## Table of formation energy and band gap for crystals of space group Imma that contain magnesium

The formation energy and band gap of 7 crystals of space group Imma that contain magnesium are collected here. Each value is the result of a calculation with PBE in VASP.

| crystal | formation energy (eV/atom) | band gap (eV) |
|---|---|---|
| CaMg | 0.0176 | 0.00 |
| MgFePd | -0.1978 | 0.00 |
| MgV2O4 | -2.3578 | 0.00 |
| MgZnSnO4 | -1.8469 | 0.85 |
| Mg3ZnO4 | -2.3742 | 2.37 |
| CaMgO2 | -2.7250 | 3.52 |
| MgF2 | -3.4533 | 6.40 |

Among these crystals, CaMg has the highest formation energy (0.0176 eV/atom) and MgF2 the lowest formation energy (-3.4533 eV/atom). As a rule here, the formation energy is lower in crystals whose band gap is larger.

Not every crystal fits. MgZnSnO4 has the larger band gap (0.85 eV, against 0.00 eV for MgV2O4) but the higher formation energy (-1.8469 eV/atom, against -2.3578 eV/atom). Of the crystals listed, 4 contain oxygen. Their mean formation energy is -2.3260 eV/atom, while the remaining crystals average -1.2112 eV/atom.